### Films with (001) faces, with calculated surface energy, work function and mean nearest-neighbour distance

This page collects calculated values of surface energy, work function and mean nearest-neighbour distance for 15 films with (001) faces. All calculations were carried out in VASP with PBEsol.

```
crystal         crystal structure    film  surface energy (J/m²)  work function (eV)  mean nearest-neighbour distance (Å)
VO2(001)                     Pnma   4.2 Å                   1.06               4.527                               1.8187
MoB(001)                     Cmcm  10.7 Å                   3.81               4.387                               2.0428
MnS2(001)                    Pa-3   5.4 Å                   0.99               4.746                               2.2099
CoSbS(001)                   Pbca   5.8 Å                   0.92               4.658                               2.2533
Ru2Si(001)                   Pnma  14.8 Å                   2.70               4.707                               2.4236
Si(001)                  I4_1/amd  16.5 Å                   1.18               4.384                               2.4314
Pd4Se(001)                P-42_1c  11.3 Å                   1.42               4.822                               2.4447
Zn2Cu5(001)                  C2/m  11.6 Å                   1.76               4.611                               2.4835
AlNiRu(001)                  Cmcm   5.7 Å                   2.29               4.662                               2.4980
MgAl2Cu(001)                 Cmcm  10.6 Å                   1.58               4.213                               2.5221
Ni3Sn2Sb2(001)               C2/m  15.3 Å                   0.87               4.467                               2.5563
Rh3Te4(001)                  C2/m  11.9 Å                   1.16               4.767                               2.5782
Sr2AuC(001)                  Cmcm   5.0 Å                   0.57               3.060                               2.6895
Nb5Te4(001)                  I4/m   3.6 Å                   1.33               4.111                               2.6991
TiAu2(001)                 I4/mmm  12.7 Å                   1.96               5.234                               2.7765
```

The mean nearest-neighbour distance is largest for TiAu2(001) and smallest for VO2(001), with values of 2.7765 Å and 1.8187 Å respectively. The surface energy and the mean nearest-neighbour distance appear to be unrelated for the crystals considered here.